Crystals of space group R3, Young's modulus and transverse speed of sound

The following 11 crystals of space group R3 are listed with their Young's modulus and transverse speed of sound, as calculated in SevenNet with SevenNet-l3i5. Calculations of this kind do not determine which crystals can be made. Some of those listed exist only on paper.

| crystal | Young's modulus (GPa) | transverse speed of sound (km/s) |
|---|---|---|
| Zr3Si3N8 | 186.21 | 3.91 |
| MgZnSi2O6 | 235.94 | 4.58 |
| La3ScO6 | 117.31 | 2.77 |
| Lu2AlGaO6 | 184.94 | 2.97 |
| KLiTa2O6 | 63.42 | 2.14 |
| Na2TaNbO6 | 133.95 | 3.05 |
| Fe4Co3 | 180.23 | 2.82 |
| YAlO3 | 174.76 | 3.95 |
| Al2RuBiO6 | 191.26 | 3.19 |
| HfTiCd2O6 | 168.19 | 2.94 |
| LuAlIn2O6 | 183.92 | 3.11 |

Of the crystals listed, MgZnSi2O6 has the highest Young's modulus and KLiTa2O6 the lowest. Young's modulus and transverse speed of sound tend to rise together: where Young's modulus is higher, transverse speed of sound is mostly higher. Lu2AlGaO6 and YAlO3 depart from this. The Young's modulus of Lu2AlGaO6 is higher (184.94 GPa against 174.76 GPa), but its transverse speed of sound is lower (2.97 km/s against 3.95 km/s).